### Computed effective electron mass, effective hole mass and mean nearest-neighbour distance of crystals of space group Cm

The table lists 11 crystals of space group Cm with their effective electron mass, effective hole mass and mean nearest-neighbour distance, calculated with r2SCAN in the unnamed plane-wave code.

```
crystal	electron mass (mₑ)	hole mass (mₑ)	mean nearest-neighbour distance (Å)
AlGa2Cd3Sb3Te3	0.05	0.12	2.704
Al2GaCd3Sb3Te3	0.08	0.16	2.700
SnPI	0.21	0.64	2.697
AlGaInSb3	0.05	0.10	2.688
Al3Ga3Sb2As4	0.10	0.17	2.488
ZnCdHg4S6	0.06	0.16	2.462
Zn5HgSe2S4	0.15	0.44	2.375
MgSn3O4	0.64	1.18	2.043
GaInN2	0.09	0.26	2.001
YGa3N4	0.18	1.64	1.980
YAlGaN3	0.63	1.18	1.964
```

A larger mean nearest-neighbour distance tends to go with a smaller effective hole mass in this table. SnPI and ZnCdHg4S6 go against this tendency: SnPI has the larger mean nearest-neighbour distance (2.697 Å against 2.462 Å), yet its effective hole mass, 0.64 mₑ, is larger than that of ZnCdHg4S6, 0.16 mₑ. GaInN2 and YGa3N4 show that a similar mean nearest-neighbour distance need not mean a similar effective hole mass. The mean nearest-neighbour distances are 2.001 Å and 1.980 Å, the effective hole masses 0.26 mₑ and 1.64 mₑ.